# Table of formation energy and density of states near the Fermi level: crystals that contain tungsten

We ran PBEsol calculations in Quantum ESPRESSO for 16 crystals that contain tungsten, and the table shows the resulting formation energy and density of states near the Fermi level. Keep in mind that the mean atomic mass comes from the chemical formula, not from the calculations.

| crystal | mean atomic mass (u) | formation energy (eV/atom) | DOS within 0.2 eV of the Fermi level (states/eV per atom) |
|---|---|---|---|
| W3Mo4 (R3m) | 133.6 | 0.40 | 0.781 |
| HfNbW2C4 (Pmm2) | 85.9 | -0.16 | 0.617 |
| Hf4WSi5 (R-3m) | 103.8 | -0.40 | 0.287 |
| AgPtW6 (Pm-3) | 175.7 | 0.25 | 0.847 |
| Hf2W3N5 (R-3m) | 97.9 | -0.75 | 0.492 |
| TiCuW2 (R3m) | 119.8 | 0.33 | 1.065 |
| ZrVWC2 (R3m) | 70.0 | -0.43 | 0.333 |
| WSiGe (Cm) | 94.9 | -0.21 | 0.161 |
| ScHfW2Mo2 (Imm2) | 130.5 | -0.06 | 0.687 |
| HfV2WN2 (P4mm) | 82.0 | -0.86 | 0.536 |
| TaW2N3 (P-6m2) | 98.4 | -0.63 | 0.409 |
| Ru3W (P6_3/mmc) | 121.8 | -0.06 | 1.019 |
| Al2W3Mo3 (R32) | 111.7 | -0.16 | 0.440 |
| Nb7W (I4/mmm) | 104.3 | -0.02 | 1.258 |
| ZrHf2WN4 (P-3m1) | 86.0 | -1.22 | 0.442 |
| Cr2WP3 (P-6m2) | 63.5 | -0.57 | 0.556 |

Of all entries, WSiGe has the lowest density of states near the Fermi level and Nb7W the highest, at 0.161 states/eV per atom and 1.258 states/eV per atom respectively. On the whole, formation energy and density of states near the Fermi level rise together here: a higher formation energy usually comes with a higher density of states near the Fermi level. The trend does not hold for WSiGe and HfV2WN2. WSiGe has a higher formation energy than HfV2WN2 (-0.21 eV/atom and -0.86 eV/atom). Its density of states near the Fermi level of 0.161 states/eV per atom is still lower than the 0.536 states/eV per atom of HfV2WN2.